Crystals that contain carbon: mean nearest-neighbour distance, formation energy and shear modulus

Values for mean nearest-neighbour distance, formation energy and shear modulus of 14 crystals that contain carbon come from PET-OMAD-S calculations run in UPET.

```
crystal	structure	mean nearest-neighbour distance (Å)	formation energy (eV/atom)	shear modulus (GPa)
NbVC2	Imma	2.1255	-0.515	155
Si7C3	Imm2	1.9015	0.071	85
Ti3VC2N2	R-3m	2.0894	-1.379	173
Hf3Si5C8	P-4	1.9522	-0.048	65
Hf3TiC4	Pm-3m	2.2730	-0.946	158
HfVCN	R3m	2.1347	-1.139	167
Sb4C3	R-3m	2.2545	1.170	34
Si7Ge2C	Cm	2.1836	0.105	58
ZrHf3CN3	R3m	2.2550	-1.758	156
Si4GeC	P-1	1.9955	0.097	67
HfMoC	P3m1	2.1679	-0.489	77
TiVCN	P4/mmm	2.0661	-1.127	165
Ta3W2C5	I4/mmm	2.1826	-0.324	148
Si9C	Imm2	2.1730	0.091	60
```

A higher shear modulus usually goes with a lower formation energy. One exception is HfVCN. Its shear modulus is higher than that of ZrHf3CN3 (167 GPa vs 156 GPa), but its formation energy is higher (-1.139 eV/atom vs -1.758 eV/atom). NbVC2 and ZrHf3CN3 have nearly the same shear modulus (155 GPa, 156 GPa) but clearly different formation energy: -0.515 eV/atom vs -1.758 eV/atom. Mean shear modulus: 165 GPa for the 4 crystals that contain nitrogen, 91 GPa for the others.